## Crystals that contain oxygen: effective hole mass, band gap, volume per atom and effective electron mass

The table lists effective hole mass, band gap, volume per atom and effective electron mass for 7 crystals that contain oxygen, calculated with PBE in Quantum ESPRESSO 7.5.

```
crystal    structure  hole mass (mₑ)  band gap (eV)  volume per atom (Å³)  electron mass (mₑ)
CaWO4       I4_1/amd           6.007            4.4                  15.6               1.187
NaCNO            R3m           2.646            4.4                  15.0               0.663
Si3CO8            P3           1.791            5.6                  13.6               0.571
MgZn5O6           R3           0.601            1.2                  12.3               0.191
CaTiO3           R3m           1.307            2.5                  11.9               1.130
Mg2ZnCdO4       P4mm           0.718            0.4                  11.0               0.240
Ti3GeO8         Cmmm           2.143            1.5                  10.5               0.863
```

CaWO4 has the largest volume per atom in the table, 15.6 Å³, and Ti3GeO8 the smallest, 10.5 Å³. Crystals with a larger band gap mostly have a larger volume per atom as well. The trend breaks for Si3CO8 and CaWO4. Although the band gap of Si3CO8 is larger, at 5.6 eV against 4.4 eV, its volume per atom of 13.6 Å³ is smaller than the 15.6 Å³ of CaWO4.